### Crystals of space group P4/mmm that contain carbon compared by Fermi velocity, mean nearest-neighbour distance and lattice parameter c

For 13 crystals of space group P4/mmm that contain carbon, Fermi velocity, mean nearest-neighbour distance and lattice parameter c were computed using PBE in GPAW, and the results are collected below.

| crystal | mean Fermi velocity (×10⁵ m/s) | mean nearest-neighbour distance (Å) | c (Å) |
|---|---|---|---|
| LaNbC2 | 4.447 | 2.4591 | 4.94 |
| NbWSiC | 5.360 | 2.3881 | 4.79 |
| TiTaSiC | 4.640 | 2.3415 | 4.68 |
| In2CO | 7.899 | 2.3240 | 4.65 |
| ZrNbC2 | 6.662 | 2.2865 | 4.57 |
| HfNbC2 | 6.992 | 2.2784 | 4.56 |
| HfAlC2 | 4.339 | 2.2462 | 4.49 |
| Nb2CN | 8.118 | 2.2203 | 4.45 |
| TiNbC2 | 6.217 | 2.2038 | 4.41 |
| TiNbCN | 7.396 | 2.1826 | 4.39 |
| HfSiCN | 8.028 | 2.1778 | 4.36 |
| NbVC2 | 4.985 | 2.1648 | 4.33 |
| V2BC | 3.675 | 2.1057 | 4.21 |

Plotted against each other, mean nearest-neighbour distance and Fermi velocity show no clear pattern for these crystals.

Some of these crystals exist only on paper. Calculations like these cannot say which ones can be made.